Table of minimum direct gap, ionisation energy and electron affinity, films that contain selenium

Below are minimum direct gap, ionisation energy and electron affinity of 7 films that contain selenium. The values come from RPBE calculations run in GPAW. All structures were relaxed with r2SCAN before these calculations.

| crystal | crystal structure | film | minimum direct gap (eV) | ionisation energy (eV) | electron affinity (eV) |
|---|---|---|---|---|---|
| HfTiSe4(010) | P2_1/m | 7.7 Å | 0.9 | 5.84 | 5.02 |
| HfSe2(001) | P2_1/c | 13.2 Å | 1.1 | 5.24 | 4.23 |
| ZnHgSe2(11-20) | P3m1 | 8.3 Å | 1.3 | 5.54 | 4.19 |
| Hg2TeSe(11-20) | R3m | 9.1 Å | 0.8 | 4.96 | 4.17 |
| PbSe(110) | rock salt | 8.8 Å | 1.2 | 4.50 | 3.33 |
| SnPb2Se3(100) | Immm | 8.5 Å | 1.0 | 4.18 | 3.21 |
| Li2Se(110) | antifluorite | 4.3 Å | 3.8 | 4.83 | 1.05 |

As a rule, the electron affinity is larger in crystals whose ionisation energy is higher. Compare ZnHgSe2(11-20) and HfSe2(001): ionisation energy is 5.54 eV and 5.24 eV, electron affinity is 4.19 eV and 4.23 eV. So ZnHgSe2(11-20) has the higher ionisation energy but the smaller electron affinity. The highest ionisation energy in the table belongs to HfTiSe4(010) (5.84 eV), the lowest to SnPb2Se3(100) (4.18 eV).